# Selected tellurium vacancies in crystals that contain tellurium and their calculated maximum shift of a host atom and gap between filled and empty levels

This table gives calculated values of the maximum shift of a host atom and gap between filled and empty levels for 10 tellurium vacancies in crystals that contain tellurium. The calculations used PBEsol and were carried out in the unnamed code.

```
crystal	crystal structure	defect	max. shift of a host atom (Å)	gap between filled and empty levels (eV)
MgZn6Te7	R3m	Te vacancy (site 3 of 7), cell of 41 atoms	0.92	1.0
Zn3Cd2Te2S3	R3m	Te vacancy (site 2 of 2), cell of 29 atoms	0.98	0.7
In7Te10	R32	Te vacancy (site 5 of 5), cell of 33 atoms	0.56	0.6
Hg4TeS3	P-43m	Te vacancy, cell of 31 atoms	0.87	0.4
GaCuHg2Te4	I-4	Te vacancy, cell of 31 atoms	1.37	0.1
MoTeSe	–	Te vacancy (site 2 of 2), sheet, cell of 35 atoms	0.15	0.0
HfTiTe4	–	Te vacancy (next to 2 Hf and 1 Ti), sheet, cell of 35 atoms	0.41	0.0
Sn3Te2Se	P-3m1	Te vacancy, cell of 23 atoms	0.39	0.0
Ge2BiSbTe5	Cm	Te vacancy (site 2 of 5), cell of 35 atoms	0.44	0.0
Sb4Te2SeS3	–	Te vacancy (6-fold site), sheet, cell of 19 atoms	0.48	0.0
```

The 3 crystals that contain selenium have a mean gap between filled and empty levels of 0.0 eV, while the remaining crystals have a mean of 0.4 eV. A larger gap between filled and empty levels is, for the most part, accompanied by a larger maximum shift of a host atom. One deviation concerns the Te vacancy in MgZn6Te7 and the Te vacancy in GaCuHg2Te4. The gap between filled and empty levels is larger for the Te vacancy in MgZn6Te7, at 1.0 eV against 0.1 eV, but the maximum shift of a host atom of the Te vacancy in MgZn6Te7, 0.92 Å, is smaller than that of the Te vacancy in GaCuHg2Te4, 1.37 Å.